For 6 films that contain tellurium we calculated the band gap and ionisation energy with PBE+D3(BJ), using SIESTA, and the results are collected in the following table. All structures used here had first been relaxed with PBEsol.

<table>
<tr><th>crystal</th><th>crystal structure</th><th>film</th><th>band gap (eV)</th><th>ionisation energy (eV)</th></tr>
<tr><td>HgCdTe2(11-20)</td><td>P3m1</td><td>4.6 Å</td><td>2.305</td><td>5.269</td></tr>
<tr><td>Mg3TeSeS(100)</td><td>Imm2</td><td>8.5 Å</td><td>2.342</td><td>5.532</td></tr>
<tr><td>ZnTe(10-10)</td><td>wurtzite</td><td>14.8 Å</td><td>1.901</td><td>5.059</td></tr>
<tr><td>CdHg4Te4Se(11-20)</td><td>R3m</td><td>9.1 Å</td><td>1.075</td><td>4.972</td></tr>
<tr><td>Sr2Li2TeC(100)</td><td>Pmn2_1</td><td>4.1 Å</td><td>0.408</td><td>1.253</td></tr>
<tr><td>LiAuTe4(010)</td><td>P2/c</td><td>4.4 Å</td><td>0.859</td><td>4.940</td></tr>
</table>

There is not a single exception: the crystals follow the same sequence in band gap as in ionisation energy.